The following table contains the gap between filled and empty levels and defect formation energy of 12 point defects in crystals that contain oxygen. None of the values are measured. They were obtained from calculations with PBEsol in GPAW 26.7.0.

```
crystal    crystal structure                                               defect  gap between filled and empty levels (eV)  defect formation energy (eV)
NbO2                  I4_1/a                     H interstitial, cell of 25 atoms                                      0.00                           0.8
NaHO                  P2_1/m                          H vacancy, cell of 23 atoms                                      0.15                           3.0
Al2O3                    R-3           Al vacancy (site 3 of 3), cell of 39 atoms                                      0.00                           3.8
LaLuTa2O8                 C2                    Ta interstitial, cell of 25 atoms                                      0.05                           4.5
HfTi2GeO8               C222  O vacancy (next to 1 Hf and 2 Ti), cell of 35 atoms                                      0.13                           5.5
Mg4ZnO5                 I4/m  O vacancy (next to 4 Mg and 2 Zn), cell of 39 atoms                                      2.22                           5.6
Mg2ZnCdO4               P3m1                         Zn vacancy, cell of 31 atoms                                      0.00                           5.8
ZrO2                  P2_1/c            O vacancy (3-fold site), cell of 23 atoms                                      0.52                           6.3
Mg2SiGeO6                 R3                         Ge vacancy, cell of 39 atoms                                      0.00                          10.9
BaSi6N8O                Imm2   Si vacancy (next to 3 N and 1 O), cell of 31 atoms                                      0.00                          11.6
In2Si2O7                C2/m                         Si vacancy, cell of 32 atoms                                      0.06                          15.4
YNbO4                   P2/c                         Nb vacancy, cell of 23 atoms                                      0.00                          17.4
```

The values of defect formation energy span the interval between the H interstitial in NbO2, at 0.8 eV, and the Nb vacancy in YNbO4, at 17.4 eV. Sorting the crystals by defect formation energy reveals no consistent pattern in their gap between filled and empty levels.